**Calculated outward shift of the neighbours and maximum shift of a host atom of silicon vacancies**

We report calculated outward shift of the neighbours and maximum shift of a host atom for 9 silicon vacancies. Calculations used Tersoff in LAMMPS 22 Jul 2025.

```
crystal,crystal structure,defect,mean outward shift of neighbours (Å),max. shift of a host atom (Å)
Si2Ge,C2/m,"Si vacancy (site 3 of 4), cell of 71 atoms",-0.587,2.5
Si5Ge2,R3m,"Si vacancy (site 4 of 10), cell of 41 atoms",-0.452,1.1
SiGe2,C2/m,"Si vacancy (next to 4 Ge), cell of 23 atoms",0.101,0.1
Si5Ge3,C2/c,"Si vacancy (site 2 of 3), cell of 31 atoms",0.165,0.2
Si9Ge,R3m,"Si vacancy (site 5 of 9), cell of 39 atoms",0.172,0.2
SiGe,I-4m2,"Si vacancy (next to 2 Ge and 2 Si), cell of 29 atoms",0.197,0.3
Si3Ge,Imm2,"Si vacancy (next to 1 Ge and 3 Si), +1% biaxial strain in the (010) plane, cell of 31 atoms",0.201,0.8
Si4Ge,Imm2,"Si vacancy (site 2 of 5), cell of 29 atoms",0.207,0.2
Si5Ge,P3m1,"Si vacancy (site 3 of 10), cell of 47 atoms",0.641,0.8
```

The outward shift of the neighbours ranges from -0.587 Å for the Si vacancy in Si2Ge to 0.641 Å for the Si vacancy in Si5Ge. The data give no consistent trend linking maximum shift of a host atom to outward shift of the neighbours.